The following table contains calculated values of the density of states near the Fermi level, volume per atom and density for 10 crystals of space group Pm-3n. The calculations were performed in VASP with r2SCAN. The mean atomic mass listed in the table is obtained from the formula and not from the calculations.

```
crystal,DOS within 0.2 eV of the Fermi level (states/eV per atom),volume per atom (Å³),density (g/cm³),mean atomic mass (u)
Ta3Au,1.362,17.72,17.334,184.95
Nb3Ir,0.569,17.04,11.471,117.73
Mo3Sn,0.556,16.57,10.183,101.64
V3Au,1.625,14.21,10.217,87.45
Cr3Ir,1.431,12.21,11.841,87.05
Ti3Au,0.895,16.45,8.592,85.14
Ti3Pt,1.142,15.86,8.864,84.67
Cr3Rh,1.509,12.06,8.914,64.72
V3Ga,1.719,13.47,6.859,55.64
Ti3Ge,1.434,15.98,5.618,54.06
```

As a rule, though not without exceptions, the crystals with the larger volume per atom are those with the lower density of states near the Fermi level. The tendency is not followed by Ta3Au and Mo3Sn. Here Ta3Au has the larger volume per atom, 17.72 Å³ compared with 16.57 Å³, while its density of states near the Fermi level of 1.362 states/eV per atom is higher than the value of 0.556 states/eV per atom for Mo3Sn. Of the crystals in the table, Ta3Au has the largest volume per atom, at 17.72 Å³, and Cr3Rh has the smallest, at 12.06 Å³.